The table below lists the density and lattice parameter a of 17 crystals of the Cu3Au type, calculated with PBE in VASP 6.6.1. The mean atomic mass is not a calculated result. It follows directly from the formula.

| crystal | density (g/cm³) | mean atomic mass (u) | a (Å) |
|---|---|---|---|
| AuOs3 | 21.2 | 191.9 | 3.92 |
| ZnOs3 | 18.3 | 159.0 | 3.86 |
| Ta3Cr | 13.9 | 148.7 | 4.14 |
| AlW3 | 15.2 | 144.6 | 3.99 |
| Ru3Bi | 13.0 | 128.0 | 4.03 |
| RuSb3 | 8.5 | 116.6 | 4.49 |
| Ba3Mg | 3.6 | 109.1 | 5.87 |
| BaNb3 | 7.7 | 104.0 | 4.47 |
| Ru3Se | 11.0 | 95.5 | 3.87 |
| Cd3C | 8.0 | 87.3 | 4.18 |
| Zr3Mn | 6.9 | 82.2 | 4.29 |
| Rh3N | 10.4 | 80.7 | 3.72 |
| BeRh3 | 10.2 | 79.4 | 3.73 |
| Mo3Si | 8.7 | 79.0 | 3.92 |
| Ca3Ti | 2.1 | 42.0 | 5.11 |
| SmH3 | 6.4 | 38.3 | 3.41 |
| Na3Ti | 1.7 | 29.2 | 4.84 |

Density ranges from 1.7 g/cm³ for Na3Ti up to 21.2 g/cm³ for AuOs3. Density and mean atomic mass tend to rise together here, with some exceptions. One exception: BeRh3 has the higher density (10.2 g/cm³ against 3.6 g/cm³ for Ba3Mg), yet its mean atomic mass (79.4 u) is lower than that of Ba3Mg (109.1 u). Why is Ba3Mg less dense than BeRh3 when its atoms are heavier? Each atom takes up more room, 50.6 Å³ against 13.0 Å³, and that accounts for it.